The table lists 12 point defects in crystals that contain silicon with their maximum shift of a host atom and defect formation energy. Every value comes from my PBEsol calculations in VASP 6.6.1.

\begin{tabular}{lrrrr}
\hline
crystal & crystal structure & defect & max. shift of a host atom (Å) & defect formation energy (eV) \\
\hline
SrSiN2 & P2\_1/c & Sr vacancy, cell of 31 atoms & 0.333 & 5.74 \\
Si3N4 & P31c & Si interstitial, cell of 29 atoms & 0.294 & 5.45 \\
SnSiO4 & P-42\_1m & O vacancy (3-fold site), cell of 23 atoms & 0.586 & 4.31 \\
SiSn3O8 & Cmmm & O vacancy (next to 1 Si), cell of 23 atoms & 0.624 & 4.00 \\
Si3Ge4 & R3m & Ge vacancy (site 6 of 8), cell of 41 atoms & 0.486 & 2.19 \\
Si2GeSnC2 & Cm & Sn-on-Ge antisite, cell of 36 atoms & 0.149 & 1.26 \\
WSiGe & P4/nmm & H interstitial, cell of 25 atoms & 0.141 & 1.09 \\
Si3Ge2Sn2C3 & P3m1 & Li interstitial, cell of 31 atoms & 0.126 & 0.51 \\
Si3Ge4Sn3 & Cm & Sn-on-Ge antisite (next to 2 Ge, 1 Si and 1 Sn), cell of 30 atoms & 0.146 & 0.14 \\
Si2GeSn & P-4m2 & Ge-on-Si antisite, cell of 32 atoms & 0.039 & -0.12 \\
Si3Ge3Sn2 & Cm & Ge-on-Sn antisite (next to 2 Ge, 1 Si and 1 Sn), cell of 32 atoms & 0.135 & -0.13 \\
Si3Ge2SnN8 & C2 & Si-on-Ge antisite, cell of 28 atoms & 0.103 & -2.25 \\
\hline
\end{tabular}

I see a general trend: a larger maximum shift of a host atom usually comes with a higher defect formation energy. The O vacancy in SiSn3O8 and the Sr vacancy in SrSiN2 don't fit the trend. Although the O vacancy in SiSn3O8 has the larger maximum shift of a host atom (0.624 Å versus 0.333 Å), its defect formation energy is lower: 4.00 eV against 5.74 eV. For the 8 crystals that contain germanium I get a mean maximum shift of a host atom of 0.166 Å, against 0.459 Å for all the others.